For 13 crystals of space group Cmcm we ran PBEsol calculations in the unnamed plane-wave code. The table shows the resulting formation energy, Debye temperature, longitudinal speed of sound and electronic permittivity.

| crystal | formation energy (eV/atom) | elastic Debye temperature (K) | longitudinal speed of sound (km/s) | electronic relative permittivity |
|---|---|---|---|---|
| RbPbI3 | −1.168 | 105.0 | 2.146 | 5.192 |
| RbBF4 | −3.045 | 184.7 | 2.884 | 1.729 |
| AgBF4 | −2.270 | 182.7 | 3.187 | 2.211 |
| SrBiIO2 | −1.952 | 216.7 | 3.271 | 5.062 |
| ThRbCuS3 | −1.507 | 207.8 | 3.342 | 5.636 |
| ThNaCuS3 | −1.420 | 221.2 | 3.454 | 6.385 |
| CaTeO4 | −1.675 | 298.4 | 4.257 | 3.471 |
| Ba2SrO3 | −2.627 | 296.1 | 4.516 | 4.493 |
| BaSr2O3 | −2.669 | 338.7 | 4.904 | 4.266 |
| BaMgSO | −2.268 | 345.9 | 4.931 | 4.596 |
| CaSeO4 | −1.726 | 377.4 | 5.083 | 3.053 |
| MgZr2O5 | −3.281 | 515.8 | 7.198 | 4.017 |
| ZrAl2O5 | −3.157 | 642.9 | 8.047 | 3.706 |

Crystals with a higher Debye temperature tend to have a higher longitudinal speed of sound as well, though not in every case. Compare RbBF4 with AgBF4: RbBF4 has a higher Debye temperature (184.7 K versus 182.7 K), and still its longitudinal speed of sound of 2.884 km/s is lower than the 3.187 km/s of AgBF4.